Calculations with PBEsol in Quantum ESPRESSO 7.5 give the elastic constant C44, mean nearest-neighbour distance, elastic constant C33 and band gap for each of the 8 crystals of space group R-3m that contain cadmium in the table.

| crystal | C44 (GPa) | mean nearest-neighbour distance (Å) | C33 (GPa) | band gap (eV) |
|---|---|---|---|---|
| Mg2ZnCdO4 | 63.26 | 2.150 | 296 | 1.8 |
| Zn3CdO4 | 58.32 | 2.164 | 282 | 0.3 |
| SrCdF4 | 38.30 | 2.363 | 129 | 4.1 |
| MgCdSe2 | 35.90 | 2.760 | 113 | 0.5 |
| BaCdF4 | 30.31 | 2.388 | 121 | 3.8 |
| Cd | 17.39 | 3.009 | 106 | 0.0 |
| CdCN2 | 11.73 | 1.516 | 264 | 2.2 |
| K4CdSb2 | 3.21 | 3.150 | 34 | 0.8 |

The elastic constant C44 mostly follows the elastic constant C33: crystals with a higher elastic constant C33 generally show a higher elastic constant C44. Not every pair follows the tendency. CdCN2 has the higher elastic constant C33 (264 GPa, compared with 113 GPa for MgCdSe2), yet its elastic constant C44 is lower (11.73 GPa, compared with 35.90 GPa).